### Computed density of states near the Fermi level and Fermi velocity of crystals that contain niobium

This table gives computed density of states near the Fermi level and Fermi velocity for 7 crystals that contain niobium. The calculations used rev-vdW-DF2 as implemented in VASP 6.6.1. We used structures relaxed previously with PBE.

<table>
<tr><th>crystal</th><th>structure</th><th>DOS within 0.2 eV of the Fermi level (states/eV per atom)</th><th>mean Fermi velocity (×10⁵ m/s)</th></tr>
<tr><td>NbN</td><td>NiAs type</td><td>0.20</td><td>4.486</td></tr>
<tr><td>HfNbCN</td><td>R3m</td><td>0.34</td><td>6.494</td></tr>
<tr><td>NbMoN2</td><td>P-3m1</td><td>0.41</td><td>5.890</td></tr>
<tr><td>TiNbN2</td><td>P-6m2</td><td>0.48</td><td>3.508</td></tr>
<tr><td>NbC</td><td>zinc blende</td><td>0.51</td><td>5.292</td></tr>
<tr><td>TaNbRe2</td><td>P2/m</td><td>0.56</td><td>6.294</td></tr>
<tr><td>NbMoN2</td><td>R-3m</td><td>0.68</td><td>5.299</td></tr>
</table>

Among these crystals, the density of states near the Fermi level is highest for NbMoN2 (R-3m) (0.68 states/eV per atom). It is lowest for NbN (0.20 states/eV per atom). We find no clear trend between the density of states near the Fermi level and the Fermi velocity.